**Point defects in crystals that contain hafnium: distance to the site's neighbours and change in volume per atom**

Calculations with SevenNet-0 in SevenNet 0.13.0 were carried out for 15 point defects in crystals that contain hafnium. The table gives the resulting distance to the site's neighbours and change in volume per atom.

| crystal | crystal structure | defect | mean distance to neighbours (Å) | change in volume (%) |
|---|---|---|---|---|
| Hf2SiSnO8 | I-4m2 | Sb-doped, cell of 48 atoms | 1.89 | 2.03 |
| SrHfO3 | I4/mcm | N-doped, cell of 30 atoms | 2.06 | 0.55 |
| HfO2 | I4_1/amd | Pd-doped, cell of 30 atoms | 2.07 | -0.76 |
| ZrHfSi2O8 | I-4m2 | Ta-doped, cell of 48 atoms | 2.15 | -0.38 |
| Hf2Ti5N7 | C2/m | 14.3% C | 2.16 | 0.67 |
| HfTi4N5 | R-3m | W-doped, cell of 40 atoms | 2.18 | -0.74 |
| HfTiO4 | I-4m2 | Bi-doped, cell of 30 atoms | 2.24 | 4.60 |
| HfTiC2 | C2/m | 12.5% Nb | 2.25 | 0.50 |
| HfTiN2 | P4/mmm | O-doped, cell of 32 atoms | 2.30 | 0.30 |
| Hf2TaNbC4 | P2/m | 12.5% B | 2.31 | 1.38 |
| HfTaC2 | R-3m | 14.3% Sc | 2.31 | 0.77 |
| Hf5C2N3 | R-3m | B-doped, cell of 30 atoms | 2.35 | 1.17 |
| HfTi2N3 | Immm | 6.67% P | 2.37 | 3.15 |
| HfTi3Si8 | C222 | Ge-doped, cell of 36 atoms | 2.73 | 0.51 |
| ZrHf | WC type | Ta-doped, +2% biaxial strain in the (0001) plane, cell of 36 atoms | 3.15 | -0.48 |

- The distance to the site's neighbours and the change in volume per atom do not appear to be related in any clear way here.
- The largest distance to the site's neighbours in the table belongs to Ta-doped ZrHf, at 3.15 Å. The smallest belongs to Sb-doped Hf2SiSnO8, at 1.89 Å.
- Averaged over the 5 crystals that contain oxygen, the distance to the site's neighbours is 2.08 Å. For the others the average is 2.41 Å.